## Degree of spin polarisation near the Fermi level, density of states near the Fermi level and Fermi velocity for crystals that contain iron

The table gives degree of spin polarisation near the Fermi level, density of states near the Fermi level and Fermi velocity for 6 crystals that contain iron, calculated with PBE in GPAW 26.7.0. Before these calculations, each structure was relaxed using rev-vdW-DF2.

| crystal | structure | degree of spin polarisation (%) | DOS within 0.2 eV of the Fermi level (states/eV per atom) | mean Fermi velocity (×10⁵ m/s) |
|---|---|---|---|---|
| FeCl2 | P-3m1 | 100.0 | 0.856 | 1.4 |
| FeCl2 | CdI2 type | 100.0 | 0.854 | 1.4 |
| ZnFeSe2 | P-4m2 | 84.3 | 0.789 | 1.5 |
| FeCl2 | R-3m | 100.0 | 0.749 | 1.7 |
| FeNiSe2 | P-4m2 | 54.8 | 0.823 | 2.5 |
| Fe2PCl | P4mm | 23.9 | 0.630 | 2.6 |

Crystals with a higher Fermi velocity mostly have a lower degree of spin polarisation near the Fermi level. One exception: FeCl2 (R-3m) has a higher Fermi velocity than ZnFeSe2, 1.7 ×10⁵ m/s against 1.5 ×10⁵ m/s, but a higher degree of spin polarisation near the Fermi level, 100.0 % against 84.3 %.